## Crystals that contain zirconium: calculated effective hole mass and band gap

What follows is a table of 9 crystals that contain zirconium with their effective hole mass and band gap. None of the values is measured. All were calculated at the LDA level using CP2K 2026.2. The structures used here were not relaxed with the same method. They had been relaxed earlier with PBE.

```
crystal,structure,hole mass (mₑ),band gap (eV)
Zr3Si5C8,P3m1,0.34,0.73
ZrTiPb2O6,Amm2,0.56,2.11
Sc4Zr2TiO12,R-3,1.16,2.95
RbLaZr2O6,Amm2,1.36,3.04
KLaZr2O6,Amm2,1.37,3.11
Sc4Zr3O12,R-3,1.42,3.74
ZrTiN2O,Cc,1.44,1.56
NaLaZr2O6,Amm2,1.46,3.32
ZrTiZn2O6,R3,1.58,3.17
```

The effective hole mass spans from 0.34 mₑ for Zr3Si5C8 up to 1.58 mₑ for ZrTiZn2O6. The band gap and the effective hole mass tend to move together. A larger band gap usually comes with a larger effective hole mass, but not in every case. The tendency does not always hold. For RbLaZr2O6 the band gap is 3.04 eV, for ZrTiN2O it is 1.56 eV. The effective hole mass of RbLaZr2O6 is 1.36 mₑ, which is smaller than the 1.44 mₑ of ZrTiN2O. The series NaLaZr2O6 1.46 mₑ, KLaZr2O6 1.37 mₑ, RbLaZr2O6 1.36 mₑ replaces one element by the next one down its group, and the effective hole mass drops at every step.